I ran LDA calculations in Quantum ESPRESSO 7.5 for 17 crystals that contain arsenic, and the table below gives the maximum atomic spin moments that came out of them. The geometries come from an earlier relaxation with PBEsol, not from these calculations. The column with the mean atomic mass needs no calculation, as it is fixed by the formula.

\begin{tabular}{lrrr}
\hline
crystal & structure & max. spin moment of an atom (μB) & mean atomic mass (u) \\
\hline
VNiAs2 & Pmn2\_1 & 0.01 & 64.9 \\
MnCoAs2P2 & P2 & 0.49 & 54.3 \\
MnCoAs4 & P2/m & 0.54 & 68.9 \\
LaCo2As2 & I4/mmm & 0.78 & 81.3 \\
FeAs & Pnma & 0.81 & 65.4 \\
Mn3As & Pm-3n & 0.94 & 59.9 \\
VFeAs2 & P-3m1 & 1.25 & 64.2 \\
Co3As & Pm-3n & 1.37 & 62.9 \\
Ca3VAs2C & P-6m2 & 1.41 & 47.6 \\
Mn2AsP & Pmc2\_1 & 1.46 & 53.9 \\
FeNiAsBr & P3m1 & 2.03 & 67.3 \\
NbMnAs2 & P-3m1 & 2.06 & 74.4 \\
Mn3Ni3AsP2 & P-6 & 2.12 & 53.1 \\
Fe3As & Pm-3n & 2.19 & 60.6 \\
VMnAs2Br2 & Pm & 2.65 & 69.3 \\
Mn3Pd3AsP2 & P-6 & 3.01 & 69.0 \\
AlFeAs2O6 & R3m & 3.65 & 32.9 \\
\hline
\end{tabular}

The largest maximum atomic spin moment belongs to AlFeAs2O6 and the smallest maximum atomic spin moment belongs to VNiAs2, with values of 3.65 μB and 0.01 μB. In this set of crystals, knowing the mean atomic mass tells you little about the maximum atomic spin moment.

MnCoAs4 and Mn3Pd3AsP2 have nearly the same mean atomic mass, 68.9 u and 69.0 u, yet their maximum atomic spin moments differ clearly, at 0.54 μB and 3.01 μB. If you separate out the 4 crystals that contain cobalt, their mean maximum atomic spin moment is 0.80 μB, against 1.81 μB for the remaining ones.

Whether all of these crystals can be made is not something these calculations can tell, and some of them exist only on paper so far.